In this exercise we look at 7 sheets that contain antimony. For each one, the ionisation energy and band gap were calculated with LDA, using PySCF. All crystal structures were first relaxed with rev-vdW-DF2, and the calculations were then done on those structures.

| crystal | form | ionisation energy (eV) | band gap (eV) |
|---|---|---|---|
| Sb4Te3Se3 | 2 layers | 4.931 | 0.254 |
| GeSnSb4Te8 | 2 layers | 4.852 | 0.354 |
| PbSb2Te4 | 2 layers | 5.024 | 0.377 |
| SnSb2Te4 | turned 180°, Te over Te | 5.099 | 0.556 |
| Ge2Sb2Se5 | single layer | 5.388 | 0.566 |
| Ge2Sb2S5 | single layer | 5.595 | 0.595 |
| Ge2Bi3SbTe8 | single layer | 5.336 | 0.911 |

In most rows, the ionisation energy is higher when the band gap is larger. This is a tendency rather than a strict rule. A departure from this is found for GeSnSb4Te8 and Sb4Te3Se3. Although the band gap of GeSnSb4Te8 is larger (0.354 eV versus 0.254 eV), its ionisation energy is lower (4.852 eV versus 4.931 eV). The largest band gap in the table belongs to Ge2Bi3SbTe8 (0.911 eV). The smallest belongs to Sb4Te3Se3 (0.254 eV).